We run PBEsol calculations in GPAW on 8 crystals of space group P4/mmm and collect their maximum zone-centre phonon frequency without LO shift, density, volume per atom and minimum optical phonon frequency in the table below.

```
crystal	max. phonon at Γ, no LO shift (cm⁻¹)	density (g/cm³)	volume per atom (Å³)	min. optical phonon at Γ (cm⁻¹)
Rb2PdCl4	329.78	3.16	31.43	68
Ba2SeS	147.27	4.75	33.72	57
TiIn	243.11	7.37	18.33	174
NbAl5Rh4	401.69	7.65	13.88	77
Pb2TeSe	87.36	8.34	30.90	-32
Co2IrSi3	417.12	9.60	11.37	54
TaNbMo2	261.21	11.87	16.29	121
Co2AgIr	244.67	13.31	13.04	107
```

- When the volume per atom goes up, the density mostly goes down.
- Ba2SeS breaks this: its volume per atom is 33.72 Å³ against 31.43 Å³ for Rb2PdCl4, so it has the larger volume per atom, yet its density of 4.75 g/cm³ is higher than the 3.16 g/cm³ of Rb2PdCl4.
- Compare Ba2SeS with Rb2PdCl4. The atoms of Ba2SeS take up more room, but they are also heavier on average: 96.42 u against 59.88 u. Since density is the mean atomic mass divided by the volume per atom, that mass difference is what makes Ba2SeS the denser one.
- With 31.43 Å³ for Rb2PdCl4 and 30.90 Å³ for Pb2TeSe, the volume per atom barely differs, yet we get 3.16 g/cm³ and 8.34 g/cm³ for the density.
- The density runs from 3.16 g/cm³ for Rb2PdCl4 up to 13.31 g/cm³ for Co2AgIr.

When a phonon frequency in the table shows up negative, read it as imaginary. An imaginary frequency means the crystal does not stay stable in this form.